# Calculated maximum atomic spin moment and volume per atom of crystals that contain selenium

To get a feel for how such data can be read, we start from a table of 6 crystals that contain selenium. Their maximum atomic spin moment and volume per atom were calculated with LDA in VASP.

<table>
<tr><th>crystal</th><th>structure</th><th>max. spin moment of an atom (μB)</th><th>volume per atom (Å³)</th></tr>
<tr><td>CrAgTeSe</td><td>R3m</td><td>2.82</td><td>21.558</td></tr>
<tr><td>MnSe</td><td>I-4m2</td><td>3.72</td><td>21.483</td></tr>
<tr><td>ZnCr2Se4</td><td>spinel</td><td>2.86</td><td>19.540</td></tr>
<tr><td>MgMn2Se4</td><td>spinel</td><td>2.10</td><td>19.509</td></tr>
<tr><td>ReWSe3S</td><td>P3m1</td><td>0.00</td><td>18.724</td></tr>
<tr><td>CrCuSe2</td><td>R3m</td><td>2.77</td><td>17.742</td></tr>
</table>

If we sort the table by volume per atom, CrAgTeSe comes out on top with 21.558 Å³, and CrCuSe2 sits at the bottom with 17.742 Å³. The maximum atomic spin moment and the volume per atom generally go up together here: where the maximum atomic spin moment is larger, the volume per atom is usually larger too. We should not expect the rule to hold for every pair. For MnSe and CrAgTeSe, the maximum atomic spin moment values are 3.72 μB and 2.82 μB, so MnSe has the larger one, but the volume per atom values are 21.483 Å³ and 21.558 Å³, and the volume per atom of MnSe is smaller.